**Elastic constant C13 and formation energy of crystals that contain lanthanum**

The table below lists the elastic constant C13 and formation energy of 14 crystals that contain lanthanum, which we calculate with SevenNet-0 in SevenNet 0.13.0.

```
crystal       structure  C13 (GPa)  formation energy (eV/atom)
LaY                P3m1      26.93                        0.02
LaAl2Pb2          P-3m1      32.04                       -0.15
La6MgInC2        P4/mmm      38.58                       -0.27
La6ZnInC2        P4/mmm      31.42                       -0.28
Ca2LaSiP           P4mm      32.57                       -0.34
LaFeGe            P-62m      56.72                       -0.39
LaLuRh6B4        P6/mmm     162.48                       -0.71
LaNi2SiGe          I4mm      90.57                       -0.76
LaAg2BiSe2O2       P4mm      44.34                       -1.33
LaTiSeO2         P4/mmm      63.67                       -2.36
LaYGa2O6          P-3m1     135.89                       -2.68
LaLu2BiO6         P-3m1      89.55                       -3.00
BaLaAlO4           I4mm      89.44                       -3.08
LaSc2AlO6            R3      98.10                       -3.33
```

As a rule, where the formation energy is higher, the elastic constant C13 is lower. One departure is seen for LaLuRh6B4, whose formation energy of -0.71 eV/atom is higher than the -3.08 eV/atom of BaLaAlO4, while its elastic constant C13 of 162.48 GPa is higher than the 89.44 GPa of BaLaAlO4. The formation energy ranges from -3.33 eV/atom for LaSc2AlO6 to 0.02 eV/atom for LaY.

These results say nothing about whether every crystal here can actually be made. Some exist only on paper.